Below you will find 14 crystals of space group P-4m2 that contain oxygen, each with its minimum direct gap, effective electron mass and formation energy as calculated in the unnamed code with PBEsol.

```
crystal        minimum direct gap (eV)  electron mass (mₑ)  formation energy (eV/atom)
ZrSi3O8                           4.81               0.736                       −2.90
ScTaO4                            2.95               0.652                       −3.14
LaTaO4                            2.55               0.811                       −2.98
Si3GeO8                           4.80               0.588                       −2.50
Si3SnO8                           3.60               0.747                       −2.40
Hf4SiGeSn2O16                     3.28               0.472                       −2.64
Bi2SeCl2O                         1.36               0.277                       −0.67
Zn2SeO                            0.40               0.069                       −0.95
NbInO4                            2.34               0.690                       −2.20
HfSi3O8                           4.83               0.666                       −2.91
Mg2ZnCdO4                         1.32               0.238                       −1.93
CaZnO2                            1.86               0.268                       −2.12
GeSn3O8                           1.57               0.220                       −1.63
ZrGeO4                            1.11               0.259                       −2.38
```

On the whole, the minimum direct gap goes up with the effective electron mass: where the effective electron mass is larger, the minimum direct gap is mostly larger too. An example that does not fit is LaTaO4, whose effective electron mass of 0.811 mₑ is larger than the 0.588 mₑ of Si3GeO8, while its minimum direct gap, at 2.55 eV, is smaller than the 4.80 eV of Si3GeO8. Averaged over the 5 crystals that contain silicon, the minimum direct gap is 4.26 eV. For the remaining crystals the mean is 1.72 eV.

One caution: a calculation of this kind does not show that a crystal can be made. Some of the ones here exist only on paper.